## Comparing crystals that contain silicon by mean nearest-neighbour distance and minimum direct gap

Below you will find 7 crystals that contain silicon. Their mean nearest-neighbour distance and minimum direct gap were calculated with PBE, and VASP 6.6.1 was the program used.

\begin{tabular}{lrrr}
\hline
crystal & structure & mean nearest-neighbour distance (Å) & minimum direct gap (eV) \\
\hline
Si2CO6 & C222 & 1.489 & 6.038 \\
HfSiO4 & Pc & 1.779 & 4.179 \\
TiSiO4 & Pnc2 & 1.792 & 2.654 \\
HfSi2SnO8 & P2 & 1.841 & 3.315 \\
ZrZn4Si2GeN8 & P1 & 1.867 & 2.736 \\
ZrSiO4 & Pmmm & 1.912 & 1.432 \\
Si7C & I-42m & 2.105 & 0.380 \\
\hline
\end{tabular}

Next, compare minimum direct gap and mean nearest-neighbour distance. In this table, a larger minimum direct gap usually goes along with a smaller mean nearest-neighbour distance. Exceptions do occur, such as HfSi2SnO8 compared with TiSiO4. With 3.315 eV against 2.654 eV, HfSi2SnO8 has the larger minimum direct gap, but its mean nearest-neighbour distance (1.841 Å) is larger than that of TiSiO4 (1.792 Å).